# Energy above the bulk, work function and layer spacing of sheets that contain sulfur

The table holds 8 sheets that contain sulfur. It lists their energy above the bulk, work function and layer spacing. VASP was used to compute these with rev-vdW-DF2.

```json
[
  {"crystal": "VSbS4", "form": "3 layers", "energy above the bulk (J/m²)": 0.290, "work function (eV)": 5.88, "layer spacing (Å)": 5.77},
  {"crystal": "HfSnSe2S2", "form": "2 layers", "energy above the bulk (J/m²)": 0.312, "work function (eV)": 6.29, "layer spacing (Å)": 6.03},
  {"crystal": "NbS2", "form": "2 layers", "energy above the bulk (J/m²)": 0.410, "work function (eV)": 6.30, "layer spacing (Å)": 6.05},
  {"crystal": "TaS2", "form": "3 layers", "energy above the bulk (J/m²)": 0.384, "work function (eV)": 6.15, "layer spacing (Å)": 6.14},
  {"crystal": "Hf3Te2Se3S", "form": "2 layers", "energy above the bulk (J/m²)": 0.329, "work function (eV)": 5.07, "layer spacing (Å)": 6.39},
  {"crystal": "ZrHfTe2S2", "form": "3 layers", "energy above the bulk (J/m²)": 0.353, "work function (eV)": 5.23, "layer spacing (Å)": 6.46},
  {"crystal": "Sc2Te2S", "form": "2 layers", "energy above the bulk (J/m²)": 0.332, "work function (eV)": 5.15, "layer spacing (Å)": 9.84},
  {"crystal": "Ga2NiS4", "form": "2 layers", "energy above the bulk (J/m²)": 0.271, "work function (eV)": 4.55, "layer spacing (Å)": 12.02}
]
```

Crystals with a larger work function mostly have a smaller layer spacing. This is a tendency, not a strict rule. Compare NbS2 with VSbS4. The work function is larger for NbS2, at 6.30 eV against 5.88 eV. The layer spacing of NbS2, 6.05 Å, is nevertheless larger than that of VSbS4, 5.77 Å. Ga2NiS4 has the largest layer spacing in the table, at 12.02 Å. VSbS4 has the smallest, at 5.77 Å.